**Results for crystals of two elements: estimated Vickers hardness and elastic constant C12**

For each of 11 crystals of two elements, we calculated the estimated Vickers hardness and elastic constant C12 with optB88-vdW, using CP2K, and the results are collected in the table below.

| crystal | estimated Vickers hardness (GPa) | C12 (GPa) |
|---|---|---|
| AlN (zinc blende) | 19.1 | 145.68 |
| GaN (zinc blende) | 15.2 | 129.77 |
| SiC (zinc blende) | 29.5 | 120.84 |
| GaN (wurtzite) | 15.3 | 112.76 |
| SnC (zinc blende) | 13.3 | 73.26 |
| AlP (zinc blende) | 7.6 | 59.29 |
| GaP (zinc blende) | 7.6 | 52.42 |
| AlAs (zinc blende) | 6.3 | 47.87 |
| GaAs (zinc blende) | 5.7 | 41.19 |
| AlSb (zinc blende) | 4.6 | 34.13 |
| SiSn (zinc blende) | 5.7 | 33.59 |

Crystals with a higher elastic constant C12 tend to have a higher estimated Vickers hardness as well, although the trend is not strict. Look at AlN and SiC to see that the rule is not strict: AlN has a higher elastic constant C12 (145.68 GPa against 120.84 GPa), but a lower estimated Vickers hardness (19.1 GPa against 29.5 GPa).